We calculated minimum direct gap and volume per atom for 6 crystals that contain boron with optPBE-vdW. VASP 6.6.1 was used for all runs. The results are listed below.

```
crystal           minimum direct gap (eV)  volume per atom (Å³)
SiBPN4 (R3)                          4.62                 11.96
Al2BAs3 (Imm2)                       1.12                 20.33
BP (zinc blende)                     3.47                 11.88
BN (wurtzite)                        8.31                  6.02
AlB2N3 (P3m1)                        4.41                  7.55
B3SbAsP (Cm)                         1.16                 14.70
```

Al2BAs3 and BN mark the two ends of the volume per atom range. The value is 20.33 Å³ for Al2BAs3 and 6.02 Å³ for BN. In most cases, the crystal with the larger minimum direct gap has the smaller volume per atom. SiBPN4 and BP go against this tendency. SiBPN4 has the larger minimum direct gap of the two (4.62 eV against 3.47 eV). Yet its volume per atom is larger: 11.96 Å³ against 11.88 Å³. Mean volume per atom: 8.51 Å³ for the 3 crystals that contain nitrogen, 15.64 Å³ for the rest.